Computed values of band gaps for crystals that contain oxygen

Calculations with PBE in GPAW gave the band gaps of 7 crystals that contain oxygen, which are collected in this table. All crystals were taken in structures that had already been relaxed with PBEsol. Unlike the other columns, the mean atomic mass followed directly from the chemical formula. With PBE, calculated band gaps usually come out smaller than measured values.

| crystal | band gap (eV) | mean atomic mass (u) |
|---|---|---|
| ZnO (P4_2/mnm) | 0.794 | 40.69 |
| NbInGe2O6 (P4/mmm) | 0.707 | 44.90 |
| KAuH2O2 (Pm) | 0.000 | 45.01 |
| Y2TaNbO8 (C222) | 2.239 | 48.30 |
| Sr2NbBiO6 (P4/mmm) | 0.000 | 57.31 |
| ReW2O9 (P-3m1) | 0.000 | 58.16 |
| BaBiClO2 (Cmcm) | 3.297 | 82.75 |

Within this table, no clear connection was found between the mean atomic mass of a crystal and its band gap.